Below are 16 crystals that contain calcium with their maximum zone-centre phonon frequency without LO shift and elastic constant C33. All values were calculated in UPET at the PET-MAD-S 1.6 level.

| crystal | max. phonon at Γ, no LO shift (cm⁻¹) | C33 (GPa) |
|---|---|---|
| CaAlAs (P3m1) | 303.2 | 60 |
| CaAg2S2 (P-3m1) | 245.5 | 84 |
| Ca4Li2ZnCd (R-3m) | 268.9 | 53 |
| BaCa2F6 (P-3m1) | 384.5 | 124 |
| CaAs2C (R-3m) | 1175.4 | 92 |
| CaHgBr3 (R3c) | 179.3 | 32 |
| Ca2BiCl (P3m1) | 233.5 | 45 |
| CaAg4SbP (R3m) | 216.3 | 80 |
| NaCaLaBr6 (P312) | 180.1 | 34 |
| CaP2C (R-3m) | 1395.5 | 100 |
| CaMg2Pb (P4/mmm) | 195.5 | 48 |
| CaHgI3 (R3c) | 165.7 | 23 |
| CaBe2N2 (P-3m1) | 847.7 | 433 |
| CaCdPF (P4/nmm) | 338.5 | 78 |
| Ca3PbF8 (P4/mmm) | 424.2 | 156 |
| Ba2CaF6 (P-3m1) | 378.5 | 109 |

CaBe2N2 has the highest elastic constant C33, at 433 GPa. CaHgI3 has the lowest, at 23 GPa. On the whole, crystals with a higher elastic constant C33 also have a higher maximum zone-centre phonon frequency without LO shift, though not without exception. Against the trend, BaCa2F6 has a maximum zone-centre phonon frequency without LO shift of 384.5 cm⁻¹, lower than the 1175.4 cm⁻¹ of CaAs2C, even though its elastic constant C33 of 124 GPa is higher than the 92 GPa of CaAs2C.